Using UPET 0.3.1 with PET-OMat-S, we computed bulk modulus and elastic constant C13 for 11 crystals of space group R3m. The values follow. Only the mean atomic mass is not a calculated quantity, as it is set by the formula.

```
crystal,bulk modulus (GPa),mean atomic mass (u),C13 (GPa)
HgZnTe2,37.06,130.3,22.46
Si6SnC,90.27,37.4,44.72
Si2Ge2Sn,59.71,64.0,27.47
HfTi4CN4,252.60,43.8,156.96
AlIn3BiAs3,44.18,100.6,29.46
Li4In2CoCu,50.88,47.5,25.04
InAlSb2,43.40,96.3,24.00
Zr2FeRuSe2,114.86,82.9,66.90
AlB4P4N,154.56,20.8,44.99
Li4CuAuSb2,53.61,66.5,24.69
Al5Sb3As2,54.84,65.0,28.74
```

Crystals whose bulk modulus is higher tend to have a higher elastic constant C13 as well. An exception: Si2Ge2Sn has the higher bulk modulus (59.71 GPa against 44.18 GPa for AlIn3BiAs3) but a lower elastic constant C13 (27.47 GPa against 29.46 GPa). Whether every one of these crystals can be made is not shown by such calculations. Some exist only on paper.